The table lists densities for 15 crystals that contain palladium, calculated with OFR2 in VASP. Mean atomic masses come from the chemical formulas, not from the calculations. These calculations do not show whether all of these crystals can be made. Some exist only on paper.

| crystal | mean atomic mass (u) | density (g/cm³) |
|---|---|---|
| PdPt (P4/mmm) | 150.75 | 16.886 |
| Hf4PdPt3Ge4 (P-43m) | 141.34 | 12.454 |
| InAuPd (half-Heusler) | 139.40 | 11.359 |
| InAu4Pd7 (P-43m) | 137.30 | 12.011 |
| AuPd2 (fluorite) | 136.60 | 12.165 |
| AuPdSn4 (P4/mmm) | 129.71 | 9.175 |
| LuPd2Sn (Heusler) | 126.63 | 11.557 |
| PdTeSe (P3m1) | 104.33 | 7.967 |
| PdPtSiGe (Pmn2_1) | 100.55 | 10.793 |
| Ti4PdPt3Ge4 (P-43m) | 97.80 | 9.405 |
| TiPd2Sn (Heusler) | 94.85 | 9.664 |
| Hf2Al3Pd (R-3m) | 90.72 | 9.060 |
| Zr3Al3Ag2Pd (P-62m) | 75.20 | 6.938 |
| Zr3Al3PdRh2 (P-62m) | 74.10 | 7.214 |
| Li2AlPd (F-43m) | 36.82 | 4.405 |

Across the table, mean atomic masses and densities mostly rise together. Compare AuPdSn4 with PdPtSiGe: the mean atomic mass of AuPdSn4 is higher at 129.71 u (against 100.55 u), but its density of 9.175 g/cm³ is lower than the 10.793 g/cm³ of PdPtSiGe.

A larger volume per atom makes AuPdSn4 the less dense of the two. It amounts to 23.476 Å³, compared with 15.471 Å³ for PdPtSiGe. This more than offsets the heavier atoms, since density is mean atomic mass over volume per atom. Of all entries, PdPt has the highest density, 16.886 g/cm³, and Li2AlPd the lowest, 4.405 g/cm³.